## Numerical results for point defects in crystals that contain nitrogen: change in volume per atom, distance to the site's neighbours and substitution energy

The table lists the calculated change in volume per atom, distance to the site's neighbours and substitution energy of 15 point defects in crystals that contain nitrogen. All values were obtained with SevenNet-0 in SevenNet 0.13.0.

| crystal | crystal structure | defect | change in volume (%) | mean distance to neighbours (Å) | substitution energy (eV) |
|---|---|---|---|---|---|
| Sc2InN3 | I4/mmm | Si-doped, cell of 30 atoms | 5.96 | 2.522 | 5.2 |
| Al2GaInN4 | P-42m | Pb-doped, cell of 32 atoms | 2.96 | 2.242 | 3.1 |
| Hf3NbN4 | Pm-3m | O-doped, cell of 32 atoms | 0.55 | 2.365 | -0.8 |
| Hf3InN4 | Pm-3m | Sn-doped, cell of 32 atoms | 0.33 | 2.328 | 0.8 |
| MgSnN2 | P-6m2 | O-doped, cell of 32 atoms | 0.17 | 2.231 | -3.3 |
| WN | WC type | Re-doped, cell of 36 atoms | 0.16 | 2.244 | 1.0 |
| Nb2CN | P-3m1 | Ta-doped, +2% biaxial strain in the (0001) plane, cell of 36 atoms | -0.03 | 2.212 | -0.2 |
| Sc4AlN5 | R-3m | O-doped, cell of 40 atoms | -0.07 | 2.264 | -3.1 |
| Nb2Cr2CN | P4mm | W-doped, cell of 24 atoms | -0.11 | 2.187 | 1.3 |
| TaNb5N6 | Cm | Mo-doped, cell of 36 atoms | -0.14 | 2.252 | 2.0 |
| Y2Sc3N5 | C2/m | O-doped, cell of 30 atoms | -0.22 | 2.394 | -3.0 |
| TiN | rock salt | O-doped, cell of 32 atoms | -0.25 | 2.122 | -1.6 |
| Cu3Ag3N2 | P-4m2 | Mg-doped, cell of 32 atoms | -0.64 | 2.055 | -1.7 |
| Al2GaN3 | Cm | Si-doped, cell of 36 atoms | -0.70 | 1.791 | -1.3 |
| Sc3GaN4 | Pmm2 | Si-doped, cell of 32 atoms | -1.29 | 2.018 | -1.3 |

Crystals with a larger distance to the site's neighbours tend to have a larger change in volume per atom. O-doped Y2Sc3N5 and Pb-doped Al2GaInN4 depart from this tendency. The distance to the site's neighbours of O-doped Y2Sc3N5 is larger (2.394 Å against 2.242 Å), but its change in volume per atom is smaller (-0.22 % against 2.96 %). A similar distance to the site's neighbours does not imply a similar change in volume per atom: Pb-doped Al2GaInN4 has 2.242 Å and 2.96 %, O-doped Sc4AlN5 has 2.264 Å and -0.07 %. Defect energies are given for neutral defects, with atoms exchanged with the pure elements.